# Calculated band gap, lattice parameter a and density for crystals with the wurtzite structure

The following table gives the band gap, lattice parameter a and density for 7 crystals with the wurtzite structure. The values are results of rVV10 calculations run in VASP.

| crystal | band gap (eV) | a (Å) | density (g/cm³) |
|---|---|---|---|
| AlP | 1.98 | 3.8930 | 2.290 |
| ZnS | 1.81 | 3.8529 | 3.974 |
| BP | 1.24 | 3.2090 | 2.922 |
| PtSi | 0.00 | 3.6907 | 9.121 |
| GeSe | 0.85 | 4.8050 | 4.219 |
| GaP | 1.19 | 3.8954 | 3.958 |
| InP | 0.26 | 4.2185 | 4.527 |

The lattice parameter a ranges from 3.2090 Å for BP to 4.8050 Å for GeSe. No clear relation between lattice parameter a and band gap can be seen in this table. The lattice parameter a increases monotonically in the series BP 3.2090 Å, AlP 3.8930 Å, GaP 3.8954 Å, InP 4.2185 Å, where only one element changes, moving down a group.